Below are 13 crystals that contain tantalum. Their bulk modulus, elastic constant C44 and density come from r2SCAN calculations run in the unnamed code.

```
crystal            bulk modulus (GPa)  C44 (GPa)  density (g/cm³)
TaAl2Rh (P4/mmm)                183.6      118.6             9.28
TaNbGe (I4/mmm)                 184.3       44.8            11.08
Ta2SiC (P4/mmm)                 222.7       89.8            11.94
TiTa3Ru2 (P4/mmm)               224.8      100.6            13.58
TaC (zinc blende)               236.7       96.4            11.50
TaAgPtRu (F-43m)                239.0      122.3            15.44
Ta2CuIr (I4/mmm)                240.3      123.9            16.77
TaB (rock salt)                 263.6      132.5            13.23
Zr2HfTaN4 (P-6m2)               284.7      131.1            10.77
ZrTi2TaN4 (P4mm)                287.9      133.1             8.38
TaBO4 (I4_1/amd)                299.4      170.8             8.00
HfTa3C4 (Pm-3m)                 316.9      203.1            14.02
Ta4NbN5 (P-6m2)                 355.0      245.9            13.65
```

On the whole, the bulk modulus rises with the elastic constant C44: where the elastic constant C44 is higher, the bulk modulus tends to be higher too. One case against the tendency: TaAl2Rh has an elastic constant C44 of 118.6 GPa and Ta2SiC one of 89.8 GPa, but the bulk modulus of TaAl2Rh (183.6 GPa) is lower than that of Ta2SiC (222.7 GPa). The highest elastic constant C44 in the set belongs to Ta4NbN5 at 245.9 GPa, the lowest to TaNbGe at 44.8 GPa. The 3 crystals that contain nitrogen have a mean elastic constant C44 of 170.0 GPa, the others one of 120.3 GPa.